For 11 crystals that contain cadmium, the effective electron mass, formation energy and volume per atom were calculated with PBEsol, using VASP, and the results are collected in the following table. Of the quantities listed, only the mean atomic mass is obtained from the formula rather than from the calculations.

| crystal | structure | electron mass (mₑ) | formation energy (eV/atom) | mean atomic mass (u) | volume per atom (Å³) |
|---|---|---|---|---|---|
| Cd7HgTe8 | Cm | 0.04 | -0.3430 | 126 | 34.28 |
| Cd3TeSeS | Pmm2 | 0.06 | -0.4999 | 96 | 28.86 |
| Cd2SiGeAs2P2 | C2 | 0.07 | -0.1035 | 67 | 22.93 |
| MgCdSe2 | I-42d | 0.14 | -0.8857 | 74 | 27.14 |
| MgZn4CdO6 | P3m1 | 0.14 | -1.5917 | 41 | 12.52 |
| Mg5Cd3S8 | P222 | 0.22 | -1.1156 | 45 | 23.33 |
| ZnCd3Se8 | R-3 | 0.26 | -0.3228 | 86 | 23.03 |
| MgHfCdGeO6 | R3 | 0.33 | -2.3969 | 48 | 11.02 |
| Sr3CdF8 | C2/m | 0.64 | -3.5024 | 44 | 15.23 |
| ZnCdC2N4 | P-3m1 | 0.69 | 0.0185 | 32 | 11.79 |
| V2Cd2O7 | C2/m | 1.45 | -2.0050 | 40 | 14.05 |

On the whole, the crystals with the higher mean atomic mass are also those with the larger volume per atom. Compare MgHfCdGeO6 with V2Cd2O7. The mean atomic mass is higher for MgHfCdGeO6 (48 u, against 40 u), while the volume per atom of MgHfCdGeO6 is smaller (11.02 Å³, against 14.05 Å³). Of the crystals listed, Cd7HgTe8 has the largest volume per atom, 34.28 Å³, and MgHfCdGeO6 the smallest, 11.02 Å³.